# Crystals that contain antimony compared by maximum zone-centre phonon frequency without LO shift and shear modulus

The table below lists the maximum zone-centre phonon frequency without LO shift and shear modulus of 18 crystals that contain antimony. All values were calculated with PBE+D3(BJ) in CP2K.

```
crystal           max. phonon at Γ, no LO shift (cm⁻¹)  shear modulus (GPa)
BiSbSe3 (C2/m)                                  195.48                 26.0
B2SbAs (P-4m2)                                  674.61                104.6
GaInSb2 (R3m)                                   202.56                 23.3
BiSb (R3m)                                      124.51                 24.7
InSb (wurtzite)                                 177.61                 19.1
In3SbP2 (Imm2)                                  316.71                 26.4
In4SbP3 (P-43m)                                 297.28                 26.5
Al4Sb3As (Amm2)                                 354.45                 32.6
AlInSbP (P3m1)                                  408.90                 29.1
GaIn2Sb3 (P3m1)                                 221.45                 22.1
BiSbTe3 (R3m)                                   161.17                 25.1
Al2SbAs (R3m)                                   361.77                 34.9
BiSb3Te4Se2 (Cm)                                175.58                 23.6
Ga4SbPN2 (I-42m)                                451.29                 34.9
BiSbTe2Se (P2/m)                                168.04                 24.3
Al4SbAs3 (Pmm2)                                 378.21                 37.9
BiSbS3 (R3m)                                    280.27                 27.7
AlBSbN (R3m)                                    802.79                 60.6
```

- Of all the crystals listed, AlBSbN has the highest maximum zone-centre phonon frequency without LO shift, at 802.79 cm⁻¹. The lowest value belongs to BiSb, at 124.51 cm⁻¹.
- Crystals with a higher shear modulus mostly have a higher maximum zone-centre phonon frequency without LO shift as well, though this is a tendency and not a strict rule.
- The trend does not hold for BiSbTe3 and GaIn2Sb3. The shear modulus is 25.1 GPa for BiSbTe3 and 22.1 GPa for GaIn2Sb3, while the maximum zone-centre phonon frequency without LO shift is 161.17 cm⁻¹ and 221.45 cm⁻¹ respectively, so the maximum zone-centre phonon frequency without LO shift of BiSbTe3 is lower.